**Work function and density of states near the Fermi level computed for films that contain tungsten**

This table lists the work function and density of states near the Fermi level of 10 films that contain tungsten, calculated with r2SCAN in VASP.

```
crystal       crystal structure    film  work function (eV)  DOS within 0.2 eV of the Fermi level (states/eV per atom)
AlWO4(010)               P2_1/c   6.8 Å                 4.6                                                      0.428
WMo(001)                   Imma  17.8 Å                 4.7                                                      0.569
Ti5Ru4W(101)             P4/mmm   9.0 Å                 3.7                                                      0.573
W5Mo(010)                  Cmmm   8.9 Å                 4.8                                                      0.616
HfWC(11-20)                P3m1   7.7 Å                 3.5                                                      0.627
TaWSi(010)                 Ima2  12.0 Å                 3.9                                                      0.638
VW3(010)                   Cmmm   8.9 Å                 4.8                                                      0.767
WMo2(010)                  Fmmm   8.9 Å                 4.7                                                      0.840
NiW(110)                 P4/mmm   9.3 Å                 4.4                                                      0.850
Cs2WCl6(110)              Fm-3m  14.3 Å                 4.2                                                      1.540
```

The work function does not follow the density of states near the Fermi level in any evident way within this set. The mean work function is 4.7 eV for the 3 crystals that contain molybdenum and 4.2 eV for the rest of the table.